## Electron affinity, ionisation energy and minimum direct gap across a set of sheets that contain indium

Using GPAW at the PBEsol+D3(BJ) level, we computed the electron affinity, ionisation energy and minimum direct gap of 6 sheets that contain indium. The table collects these results. Before the calculations, all structures were relaxed with a different method, PBE+D3(BJ).

| crystal | form | electron affinity (eV) | ionisation energy (eV) | minimum direct gap (eV) |
|---|---|---|---|---|
| InCuTe2 | single layer | 3.616 | 4.48 | 0.867 |
| InTe | 2 layers | 4.132 | 5.03 | 0.986 |
| GaInSe2 | 4 layers | 4.540 | 5.14 | 0.688 |
| InSe | turned 180°, Se over a hollow | 4.511 | 5.45 | 0.997 |
| InS | 3 layers | 4.064 | 5.82 | 1.754 |
| GaIn3Se3S | single layer | 4.452 | 6.05 | 1.706 |

In most cases, the crystal with the higher ionisation energy also has the larger minimum direct gap. A counterexample is found in GaInSe2 and InCuTe2: 5.14 eV against 4.48 eV in ionisation energy, so GaInSe2 has the higher ionisation energy, but 0.688 eV against 0.867 eV in minimum direct gap, so its minimum direct gap is smaller. The minimum direct gap is largest for InS, at 1.754 eV, and smallest for GaInSe2, at 0.688 eV.